Here are the minimum optical phonon frequency, maximum zone-centre phonon frequency without LO shift and volume per atom I calculated for 10 crystals that contain oxygen, using r2SCAN as implemented in the unnamed plane-wave code.

```
crystal	structure	min. optical phonon at Γ (cm⁻¹)	max. phonon at Γ, no LO shift (cm⁻¹)	volume per atom (Å³)
HgSO4	F-43m	-141	1125.4	25.0
Lu2Si2O7	C2/m	91	1107.7	12.5
YGa2InO6	P-3m1	94	699.9	11.9
MnO	wurtzite	98	442.0	13.5
Ba2SrHf3O9	P4/mmm	42	788.0	14.4
LaYO3	P-3m1	71	551.0	15.0
SnO2	P6_222	-91	922.9	22.7
Al3GaO6	R3	222	743.6	8.8
HfGeO4	C2/m	80	935.7	12.8
NbAlO4	C2/m	125	935.1	11.8
```

The volume per atom and the minimum optical phonon frequency broadly run against each other here, so that a larger volume per atom usually comes with a lower minimum optical phonon frequency. MnO and Lu2Si2O7 go against the trend. With a volume per atom of 13.5 Å³, MnO lies above Lu2Si2O7 at 12.5 Å³, while its minimum optical phonon frequency is higher, at 98 cm⁻¹ against 91 cm⁻¹. Of all the crystals in the table, HgSO4 has the largest volume per atom, at 25.0 Å³, while Al3GaO6 has the smallest, at 8.8 Å³. The phonon frequencies below follow the usual convention, so a negative value stands for an imaginary frequency. Any such value tells us the structure is not stable as it stands.